Crystals that contain tantalum, calculated formation energy and Young's modulus

The table lists the formation energy and Young's modulus of 19 crystals that contain tantalum, calculated with PET-OMAD-S in UPET 0.3.1.

```
crystal     structure  formation energy (eV/atom)  Young's modulus (GPa)
Ta2Nb       CdI2 type                      −0.006                  85.95
ScTaC2          Fd-3m                      −0.762                 401.26
Ta2Pd5Ir5        P2/m                      −0.289                 337.00
Ta2SiGe          Pmm2                      −0.273                 135.95
Ti2TaW3          P3m1                      −0.059                 159.48
TaNb2WC4          R3m                      −0.442                 370.09
TaSi2Ge2C          Cm                       0.288                  85.02
Ta6AlPt          Pm-3                      −0.309                 226.70
Ta2NbMoC4          Cm                      −0.484                 401.10
TaNb2CN2         Immm                      −1.033                 390.01
TiTaRh6         Fm-3m                      −0.642                 359.40
TaSi5C6            R3                      −0.074                 315.12
ZrTa3Si4         Pmm2                      −0.394                 177.20
ScTaGa2Si2         C2                      −0.358                 121.93
HfTaVN3          P3m1                      −1.382                 302.72
TaNbSb2            Cm                      −0.128                 168.99
Ta5VN6             Cm                      −1.276                 437.86
Ta3SiGe5           C2                      −0.358                 270.94
TaMo5            P2/m                      −0.050                 232.82
```

Young's modulus and formation energy tend to move in opposite directions in this table. Compare TaMo5 with ScTaGa2Si2: Young's modulus 232.82 GPa against 121.93 GPa, formation energy −0.050 eV/atom against −0.358 eV/atom. The Young's modulus of TaMo5 is higher, yet its formation energy is higher. One more exception: for Ta2NbMoC4 the Young's modulus is higher than for HfTaVN3, 401.10 GPa compared with 302.72 GPa, but the formation energy is higher, −0.484 eV/atom compared with −1.382 eV/atom. The 3 crystals that contain nitrogen have a mean formation energy of −1.230 eV/atom, the others one of −0.271 eV/atom. Formation energy ranges from −1.382 eV/atom for HfTaVN3 to 0.288 eV/atom for TaSi2Ge2C.

Calculations of this kind do not show whether all of these crystals can be made. Some exist only on paper.